Calculations with LDA in SIESTA give the density, formation energy and mean nearest-neighbour distance of the 11 crystals that contain titanium collected in the table. Unlike the other columns, the mean atomic mass was not calculated but taken from the formula.

```
crystal     structure  density (g/cm³)  formation energy (eV/atom)  mean atomic mass (u)  mean nearest-neighbour distance (Å)
TiNbAl6          Cmmm             4.13                      -0.431                  37.8                               2.6690
Hf2Ti2NbN5        R3m            10.00                      -2.247                  61.6                               2.1587
TiAl5           P-3m1             3.20                      -0.083                  30.5                               2.7808
Sr2TiSnO6        I4/m             5.93                      -3.173                  43.8                               2.0724
TiNbB2         P4/mmm             5.89                      -0.553                  40.6                               2.2506
Ti3VSi4          Pmmm             4.72                      -0.566                  38.4                               2.5415
Ti3NbSi4         Pmmm             5.09                      -0.580                  43.6                               2.5701
TiNiGe2        Pmn2_1             7.42                      -0.372                  63.0                               2.4278
TiGeO4          P-4m2             5.41                      -2.573                  30.7                               1.8580
TiPt        CsCl type            13.36                      -0.821                 121.5                               2.6966
ZrTi2PdSi4       Pmmm             5.76                      -0.566                  50.7                               2.6000
```

On the whole, the mean atomic mass is higher where the density is higher, though the tendency is not without exceptions. Compare TiGeO4 with Ti3VSi4. The density of TiGeO4 is 5.41 g/cm³, that of Ti3VSi4 4.72 g/cm³, and yet the mean atomic mass of TiGeO4 (30.7 u) is lower than that of Ti3VSi4 (38.4 u). Ti3VSi4 is the less dense of the two even though its atoms are heavier. This is because they take up more room, 13.5 Å³ per atom against 9.4 Å³ for TiGeO4, and density is the mean atomic mass divided by the volume per atom. Of all the crystals listed, TiPt has the highest density (13.36 g/cm³) and TiAl5 the lowest (3.20 g/cm³).